## Computed band gaps for crystals of space group P1

For 11 crystals of space group P1, the table reports the band gaps as calculated with r2SCAN in GPAW. The crystal structures come from an earlier relaxation with a different method, PBEsol. Unlike the other columns, the mean atomic mass follows directly from the formula, not from the calculations.

```
crystal         mean atomic mass (u)  band gap (eV)
Si2AsP3O14                      22.4            4.6
ScAl4Ga2InO12                   30.0            4.1
NaLiLa2Ti4O12                   34.6            2.7
Sc2TaNbO8                       41.0            3.2
SiSeS                           46.4            2.9
YScTa2O8                        52.0            4.0
Na4ZrSnSe6                      64.6            1.0
Cd2GeSnP4                       67.5            0.0
AlGa2In2As5                     77.1            0.9
Mg2Ag4Ge2Te5S3                  85.0            0.6
MgZn3Hg2Se6                     91.3            1.1
```

Crystals with a higher mean atomic mass tend to have a smaller band gap, though not in every case. Against the trend, the band gap of YScTa2O8 is larger than that of NaLiLa2Ti4O12, 4.0 eV against 2.7 eV, although its mean atomic mass is higher, 52.0 u against 34.6 u. MgZn3Hg2Se6 and Cd2GeSnP4 also break the tendency. The mean atomic mass of MgZn3Hg2Se6 is higher (91.3 u against 67.5 u), but its band gap is larger, at 1.1 eV against 0.0 eV.

Calculations of this kind do not show whether all of these crystals can be made. Some of them exist only on paper.